We use UPET to calculate, with PET-MAD-S 1.6, the elastic constant C11 and lattice parameter a of 13 crystals with the Heusler structure. The table collects the results.

| crystal | C11 (GPa) | a (Å) |
|---|---|---|
| AgRu2W | 367.57 | 6.1712 |
| PtWGe2 | 346.04 | 6.2201 |
| TiTaMo2 | 251.86 | 6.4080 |
| CuAuPt2 | 137.40 | 6.2467 |
| LiIn2Ir | 129.89 | 6.4757 |
| TiTaCu2 | 121.33 | 6.1526 |
| GaCuAu2 | 120.25 | 6.2415 |
| Hf2ZnPd | 118.51 | 6.5782 |
| LiIn2Rh | 116.26 | 6.4581 |
| CuAu2Bi | 75.85 | 6.7978 |
| LiInAg2 | 68.96 | 6.5856 |
| ScAuPb2 | 32.70 | 7.2933 |
| LiTl2Bi | 18.49 | 7.7354 |

The elastic constant C11 ranges from 18.49 GPa for LiTl2Bi to 367.57 GPa for AgRu2W. On the whole, the crystals with the higher elastic constant C11 have the smaller lattice parameter a.

Compare TiTaMo2 and TiTaCu2. The elastic constant C11 of TiTaMo2 is higher, 251.86 GPa against 121.33 GPa, but its lattice parameter a is larger: 6.4080 Å against 6.1526 Å. We find a further counterexample in LiIn2Ir and GaCuAu2. The elastic constant C11 of LiIn2Ir is higher (129.89 GPa compared with 120.25 GPa), but the lattice parameter a of LiIn2Ir is larger than that of GaCuAu2, at 6.4757 Å against 6.2415 Å.